The table lists mean nearest-neighbour distance and density for 12 crystals that contain phosphorus. All values are calculated with LDA in CP2K.

```
crystal     structure  mean nearest-neighbour distance (Å)  density (g/cm³)
Al2SbP         P4/mmm                                 2.68            4.429
AlInAsP        Pmn2_1                                 2.43            4.387
Ge2SbPO            Cm                                 2.07            4.957
Mg2PCl          P-6m2                                 2.59            2.118
Al2Ga3AsP4        R3m                                 2.35            3.777
AlIn3As2P2       Cmm2                                 2.46            4.881
In3AsP2         I-4m2                                 2.55            5.167
Ga2SbP            R3m                                 2.41            5.130
Al6Sb2AsP3       P3m1                                 2.41            3.449
MnNi2P        Heusler                                 2.40            7.911
AlGa3P4         P-43m                                 2.34            3.776
AlInSbP            Pm                                 2.50            4.635
```

MnNi2P tops the table in density with 7.911 g/cm³, and Mg2PCl comes last with 2.118 g/cm³. Between mean nearest-neighbour distance and density there is no clear trend in these data.